For 12 crystals that contain boron, the table gives the band gaps as calculated with r2SCAN+D3(BJ) in GPAW. Before these calculations, we relax the crystal structures with PBE+D3(BJ). We obtain the mean atomic mass from the formula alone, not from the calculations.

\begin{tabular}{lrrr}
\hline
crystal & structure & band gap (eV) & mean atomic mass (u) \\
\hline
InBPN & P3m1 & 0.000 & 43 \\
CuB2I8 & P-3m1 & 0.000 & 100 \\
Ga2B2PN3 & Pmm2 & 0.000 & 29 \\
AlGa3B2P6 & P-6m2 & 0.000 & 37 \\
AlBSbN & P-6m2 & 0.153 & 43 \\
Al3InB4N8 & Pmm2 & 0.788 & 22 \\
GaBAsN & P-6m2 & 0.821 & 42 \\
AlGa3B2N6 & P-6m2 & 1.909 & 28 \\
AlB3N4 & Pmm2 & 2.883 & 14 \\
AlB5N6 & P-6m2 & 2.992 & 14 \\
MgB2H8 & P-3m1 & 5.360 & 5 \\
MgB2F8 & P-3m1 & 9.012 & 18 \\
\hline
\end{tabular}

Splitting the table, we find a mean band gap of 0.000 eV among the 3 crystals that contain phosphorus and 2.658 eV among the remaining ones. Where the mean atomic mass is higher, the band gap tends to be smaller. AlBSbN and Ga2B2PN3 break the tendency. The mean atomic mass is higher for AlBSbN (43 u, against 29 u), while the band gap is larger for AlBSbN (0.153 eV, against 0.000 eV).